### Calculated surface energy and mean nearest-neighbour distance of films with (100) faces

The following table gathers 15 films with (100) faces, together with their surface energy and mean nearest-neighbour distance as calculated at the MACE-MPA-0 level in MACE.

| crystal | crystal structure | film | surface energy (J/m²) | mean nearest-neighbour distance (Å) |
|---|---|---|---|---|
| ZnAl2Ni(100) | P2_1/m | 12.4 Å | 1.1 | 2.47 |
| Al2NiPt(100) | P2_1 | 9.5 Å | 1.4 | 2.49 |
| ZrSi3O8(100) | Cmmm | 8.9 Å | 0.9 | 1.79 |
| LaNi2B2C(100) | I4/mmm | 3.8 Å | 1.6 | 1.84 |
| SiGeO4(100) | Cmmm | 15.2 Å | 1.1 | 1.80 |
| NbAs2(100) | C2/m | 12.1 Å | 1.4 | 2.63 |
| Mg2AlAgS4(100) | I-42m | 14.2 Å | 0.8 | 2.33 |
| BaSrHfTiO6(100) | I-4 | 8.5 Å | 1.1 | 2.08 |
| TaMoN(100) | P4/nmm | 4.6 Å | 2.7 | 2.05 |
| VWSi4(100) | C2/m | 7.9 Å | 1.9 | 2.50 |
| Zn2Al5(100) | C2/m | 9.4 Å | 0.7 | 2.76 |
| NbAl2Ni(100) | I-4m2 | 9.4 Å | 1.8 | 2.54 |
| ZrGeO4(100) | Cmmm | 6.6 Å | 0.5 | 1.91 |
| In5Sb2As3(100) | Imm2 | 4.5 Å | 0.4 | 2.67 |
| Ni5Pd(100) | C2/m | 11.3 Å | 2.5 | 2.45 |

As for the surface energy, the two ends of the range are marked by TaMoN(100) with 2.7 J/m² and by In5Sb2As3(100) with 0.4 J/m². A plot of the surface energy against the mean nearest-neighbour distance would show the points scattered without a clear trend. Although the mean nearest-neighbour distance of BaSrHfTiO6(100) (2.08 Å) is close to that of TaMoN(100) (2.05 Å), the surface energy is 1.1 J/m² for BaSrHfTiO6(100) and 2.7 J/m² for TaMoN(100).